**Calculated maximum shift of a host atom and defect formation energy of point defects in crystals that contain phosphorus**

Calculations with PET-OMAD-S in UPET gave the maximum shift of a host atom and defect formation energy shown here for 12 point defects in crystals that contain phosphorus.

```
crystal     crystal structure                                                                  defect  max. shift of a host atom (Å)  defect formation energy (eV)
WP2                      C2/m                                        W interstitial, cell of 37 atoms                          0.427                           5.3
TaNbP4                     Cm                                            Nb vacancy, cell of 35 atoms                          0.389                           5.2
AlInP2                  P-4m2                                       Ar interstitial, cell of 33 atoms                          0.209                           4.3
Al2InP3                 I-4m2                                       Al interstitial, cell of 31 atoms                          0.145                           2.4
In3AsP2                  P3m1                        In-on-P antisite (site 2 of 4), cell of 36 atoms                          0.204                           2.3
InP                 rock salt                                            In vacancy, cell of 31 atoms                          0.129                           2.2
GaP                      R-3m  P vacancy, +0.75% biaxial strain in the (0001) plane, cell of 27 atoms                          0.645                           1.9
AlGaIn2P4                P3m1                                       Al interstitial, cell of 33 atoms                          0.091                           1.6
Al4Sb2AsP                  Pm                                      As-on-P antisite, cell of 32 atoms                          0.071                           0.1
Ga8SbAs6P                Pmm2                        P-on-As antisite (site 3 of 3), cell of 32 atoms                          0.074                          -0.1
Al2Ga2AsP3                 Pm                       Al-on-Ga antisite (site 4 of 4), cell of 32 atoms                          0.011                          -0.3
GaInAsP                   R3m                                     Ga-on-In antisite, cell of 28 atoms                          0.146                          -0.3
```

For the 5 entries that contain arsenic, the mean defect formation energy is 0.3 eV, compared with 3.3 eV for all other entries. A higher defect formation energy mostly goes with a larger maximum shift of a host atom in this set. Against the trend, the Ar interstitial in AlInP2, although its defect formation energy (4.3 eV) is higher than that of the P vacancy in GaP (1.9 eV), has a maximum shift of a host atom of 0.209 Å, which is smaller than the 0.645 Å of the P vacancy in GaP. A further exception is the Al interstitial in AlGaIn2P4: its defect formation energy is higher than that of the Ga-on-In antisite in GaInAsP (1.6 eV against -0.3 eV), yet its maximum shift of a host atom is smaller (0.091 Å against 0.146 Å).

Defect energies are for neutral defects, with atoms exchanged with the pure elements.